## Calculated mean nearest-neighbour distance, effective hole mass and effective electron mass of crystals that contain lutetium

The table below lists the mean nearest-neighbour distance, effective hole mass and effective electron mass of 6 crystals that contain lutetium, all calculated with PBE in the unnamed plane-wave code.

| crystal | structure | mean nearest-neighbour distance (Å) | hole mass (mₑ) | electron mass (mₑ) |
|---|---|---|---|---|
| LuHS | P4/nmm | 2.44 | 0.72 | 0.353 |
| LuAlO3 | R32 | 2.01 | 1.64 | 0.386 |
| NaLuS2 | R-3m | 2.75 | 0.51 | 0.527 |
| LuTaO4 | P1 | 1.97 | 2.95 | 1.989 |
| LuCuSeS | I4_1md | 2.48 | 0.72 | 0.203 |
| LuAgSeS | I4_1md | 2.71 | 0.54 | 0.198 |

The effective hole mass and the mean nearest-neighbour distance pull in opposite directions. A larger effective hole mass usually means a smaller mean nearest-neighbour distance. NaLuS2 stands out with the largest mean nearest-neighbour distance in the table (2.75 Å), and LuTaO4 has the smallest mean nearest-neighbour distance (1.97 Å).